**Table: volume per atom and density of states near the Fermi level for crystals of space group Pmc2_1**

Below are 16 crystals of space group Pmc2_1 with their volume per atom and density of states near the Fermi level, as calculated in VASP with r2SCAN.

| crystal | volume per atom (Å³) | DOS within 0.2 eV of the Fermi level (states/eV per atom) |
|---|---|---|
| CoPtSi2 | 13.19 | 0.196 |
| TaWSi2 | 14.70 | 0.543 |
| NiRuGe2 | 14.01 | 0.243 |
| CoNiGe2 | 13.07 | 0.286 |
| InBPN | 13.81 | 0.064 |
| CoPtSiGe | 13.93 | 0.201 |
| NiPdSi2 | 13.34 | 0.268 |
| ZrWSi2 | 15.68 | 0.536 |
| CoNiSi2 | 11.66 | 0.306 |
| Hf2SiGe | 17.44 | 0.185 |
| WSiC2 | 11.11 | 0.288 |
| NbWSi2 | 14.73 | 0.597 |
| NiPtSi2 | 13.47 | 0.237 |
| TiWSi2 | 14.29 | 0.659 |
| TiPtSiGe | 16.10 | 0.507 |
| CoPdSi2 | 13.02 | 0.269 |

We see no clear connection between the volume per atom and the density of states near the Fermi level here. If we split the table, the 5 crystals that contain cobalt average 12.97 Å³ in volume per atom, and the remaining ones 14.43 Å³. The volume per atom increases steadily as we step down the group: CoNiSi2 11.66 Å³, CoPdSi2 13.02 Å³, CoPtSi2 13.19 Å³. In terms of volume per atom, WSiC2 sits at the low end with 11.11 Å³ and Hf2SiGe at the high end with 17.44 Å³.